# Crystals that contain sulfur: effective electron mass, mean nearest-neighbour distance and band gap

Calculated effective electron mass, mean nearest-neighbour distance and band gap are given for 7 crystals that contain sulfur. The calculations used PBEsol and were run in VASP.

| crystal | structure | electron mass (mₑ) | mean nearest-neighbour distance (Å) | band gap (eV) |
|---|---|---|---|---|
| Cs4SnTeS3 | Imm2 | 0.6 | 2.9383 | 1.81 |
| Na3LiGa4S8 | P-4 | 0.3 | 2.3752 | 2.72 |
| Zn8Te4Se3S | I-4m2 | 0.1 | 2.4704 | 0.88 |
| Cd4S3O | P-43m | 0.1 | 2.3439 | 0.31 |
| Ca5S4O | I4/mmm | 0.4 | 2.6185 | 2.02 |
| Cd5PbSe3S3 | Cm | 0.2 | 2.5713 | 0.75 |
| Mg3HgS4 | P3m1 | 0.2 | 2.4617 | 1.25 |

There is a tendency for the effective electron mass to be larger in crystals whose band gap is larger, with some exceptions. A counterexample is Na3LiGa4S8 against Cs4SnTeS3: its band gap is larger (2.72 eV against 1.81 eV), but its effective electron mass of 0.3 mₑ is smaller than the 0.6 mₑ of Cs4SnTeS3. The band gap ranges from 0.31 eV for Cd4S3O to 2.72 eV for Na3LiGa4S8.